# Estimated Vickers hardness, bulk modulus and volume per atom of crystals that contain boron

Here we consider 7 crystals that contain boron and report their estimated Vickers hardness, bulk modulus and volume per atom, which were calculated at the PET-MAD-S 1.6 level with UPET.

```
crystal           estimated Vickers hardness (GPa)  bulk modulus (GPa)  volume per atom (Å³)
Al3GaB2N6 (P31m)                                23                 250                 8.898
B5SbP4 (Imm2)                                   21                 159                12.762
GaBP2 (Cm)                                      13                 115                15.465
GaBAsP (Pmm2)                                   11                 104                16.709
AlInB2P4 (R3m)                                   8                  98                16.958
Ga2BSbP2 (P1)                                    9                  85                19.051
AlInBSb3 (Cm)                                    5                  58                26.662
```

Among these crystals, AlInBSb3 has the largest volume per atom, at 26.662 Å³, while Al3GaB2N6 has the smallest, at 8.898 Å³. Arranged by increasing bulk modulus, the crystals stand in order of decreasing volume per atom, with no exceptions.